For 16 crystals that contain titanium, the effective hole mass and effective electron mass were calculated with AM05 using SIESTA 5.4.2, and the results are given below. Values of mean atomic mass follow from each formula and are not outputs of the calculations.

```
crystal         structure  hole mass (mₑ)  electron mass (mₑ)  mean atomic mass (u)
Ti2GeSnO8            Pmmm           1.669               0.415                    35
NaTiAgO3             C2/c           1.903               0.529                    38
BaSr2Ti3O9          P-3m1           1.109               0.539                    40
Ba2ZrTiO6           Fm-3m           1.147               0.569                    51
BaSrZrTiO6             Pm           1.323               0.583                    46
KNa2Ti2AgO6            C2           2.165               0.648                    32
CaTiO3               Amm2           1.253               0.668                    27
TiTlAsSe5             P-1           0.892               0.707                    90
BaTiO3               Amm2           1.171               0.711                    47
PbTiO3               Amm2           0.445               0.783                    61
KTiBiO4            P4/nmm           1.141               0.822                    51
TiNiGe       half-Heusler           0.879               0.919                    60
TiGeO4            P-42_1m           1.617               1.298                    31
KLaZrTiO6             I-4           1.241               1.418                    41
TiO2                 C2/m           3.663               1.957                    27
Ti4GeSnO12           C222           2.646               2.721                    32
```

Sorting by mean atomic mass gives no clear order in effective electron mass.